Here we turn to 10 crystals of space group Pm that contain tellurium. Their lattice parameter b and volume per atom, as calculated with r2SCAN+rVV10 in VASP 6.6.1, are listed in the table that follows.

```
crystal,b (Å),volume per atom (Å³)
Ge8Te3Se4S,3.91,25.2
Sc3Ge2BiTe8,4.13,30.4
Pb8Te3Se4S,4.42,30.9
Sn8Te3Se4S,4.21,29.0
WMo3Te5Se3,3.45,24.1
ZrSn3Te2Se6,3.85,28.1
Ge2Sn2Te3Se,4.19,29.2
In3Ge2BiTe8,4.23,30.7
VWMo2Te8,3.52,25.3
Ge4TeSe2S,3.85,24.3
```

In most cases, a crystal with a larger volume per atom also has a larger lattice parameter b, though this should be read as a tendency rather than a strict rule. Looking closely, Sc3Ge2BiTe8 and Sn8Te3Se4S do not fit the pattern. The volume per atom is 30.4 Å³ for Sc3Ge2BiTe8 and 29.0 Å³ for Sn8Te3Se4S, while the lattice parameter b is 4.13 Å for Sc3Ge2BiTe8 and 4.21 Å for Sn8Te3Se4S, so the lattice parameter b of Sc3Ge2BiTe8 is smaller. In the series Ge8Te3Se4S 25.2 Å³, Sn8Te3Se4S 29.0 Å³, Pb8Te3Se4S 30.9 Å³, only one element changes, moving down a group of the periodic table, and the volume per atom rises at every step. The volume per atom ranges from 24.1 Å³ for WMo3Te5Se3 up to 30.9 Å³ for Pb8Te3Se4S.

These calculations do not show whether each crystal here can be made, and a few of them exist only on paper.